## Crystals of space group R3m: mean nearest-neighbour distance, density and formation energy

The following table gathers 14 crystals of space group R3m, together with their mean nearest-neighbour distance, density and formation energy as calculated at the PBE level in VASP 6.6.1.

| crystal | mean nearest-neighbour distance (Å) | density (g/cm³) | formation energy (eV/atom) |
|---|---|---|---|
| CaMgTeSe | 2.9135 | 4.237 | -1.3925 |
| Cs2RhI3Cl3 | 2.8002 | 4.056 | -1.0695 |
| MgZnTe2 | 2.7149 | 4.476 | -0.6530 |
| Rb2PtBr3Cl3 | 2.7020 | 4.077 | -1.1921 |
| MnZnTe2 | 2.6998 | 5.060 | -0.2699 |
| Hf2TaNbV8 | 2.6705 | 9.124 | -0.0221 |
| ScAuSeS | 2.6573 | 7.085 | -0.8676 |
| Al2NiAg | 2.5983 | 6.073 | -0.0769 |
| MgGeSbP | 2.5602 | 3.767 | 0.0661 |
| Al2Ga3Sb3P2 | 2.5164 | 4.398 | -0.2566 |
| Fe2CoPt | 2.5113 | 11.726 | 0.0204 |
| In4P3N | 2.4301 | 4.948 | -0.0328 |
| Si4Ge4PbC | 2.3180 | 4.849 | 0.4017 |
| LiBS2 | 1.9716 | 2.221 | -0.5292 |

As for the formation energy, the two ends of the range are marked by Si4Ge4PbC with 0.4017 eV/atom and by CaMgTeSe with -1.3925 eV/atom. If you plot the formation energy against the mean nearest-neighbour distance, most points follow a falling trend, so a larger mean nearest-neighbour distance usually means a lower formation energy. Not every pair follows the trend. Compare Hf2TaNbV8 and LiBS2: the mean nearest-neighbour distance is 2.6705 Å for Hf2TaNbV8 and 1.9716 Å for LiBS2, while the formation energy is -0.0221 eV/atom and -0.5292 eV/atom, so here the formation energy is higher for the crystal whose mean nearest-neighbour distance is larger.